Band gaps for a set of crystals of space group P-3m1

For this exercise we computed the band gaps of 16 crystals of space group P-3m1 with HSE06, using VASP, and collected the results in the following table. Before these calculations, all structures were relaxed with a different method, r2SCAN. Unlike the other columns, the mean atomic mass was not calculated but simply follows from the formula of each crystal.

\begin{tabular}{lrr}
\hline
crystal & mean atomic mass (u) & band gap (eV) \\
\hline
AlAuTe2 & 120 & 0.0 \\
Cd3Te2Se & 112 & 0.0 \\
CaMg2Bi2 & 101 & 1.1 \\
MgAl2AgAu2 & 97 & 0.0 \\
SrAg2S2 & 73 & 1.9 \\
Zr2HfS6 & 61 & 0.7 \\
ScBiO3 & 60 & 2.8 \\
BaHfSb2O8 & 57 & 4.3 \\
Al7InAs8 & 56 & 0.0 \\
Ba3TiSn2O9 & 56 & 4.3 \\
Rb2ZnCuCl6 & 51 & 0.0 \\
MgZn2S3 & 42 & 1.6 \\
ScGa2InO6 & 40 & 3.9 \\
Ca2MgS3 & 33 & 3.6 \\
Ca2ZnO3 & 32 & 4.8 \\
Mg2ZnO3 & 27 & 5.0 \\
\hline
\end{tabular}

If you plot the band gap against the mean atomic mass, most points follow a falling trend, so a higher mean atomic mass usually means a smaller band gap. Contrary to this tendency, SrAg2S2 has a higher mean atomic mass than Rb2ZnCuCl6 (73 u against 51 u), while its band gap is larger (1.9 eV against 0.0 eV). Another counterexample is found in CaMg2Bi2 and Al7InAs8, since CaMg2Bi2 has the higher mean atomic mass of the two (101 u, compared with 56 u for Al7InAs8) and yet its band gap, 1.1 eV, is larger than the 0.0 eV of Al7InAs8. A mean band gap of 4.2 eV is found for the 6 crystals that contain oxygen, against 0.9 eV for all the others. Zr2HfS6 and ScBiO3 have nearly equal mean atomic masses, 61 u and 60 u, yet quite different band gaps, 0.7 eV and 2.8 eV.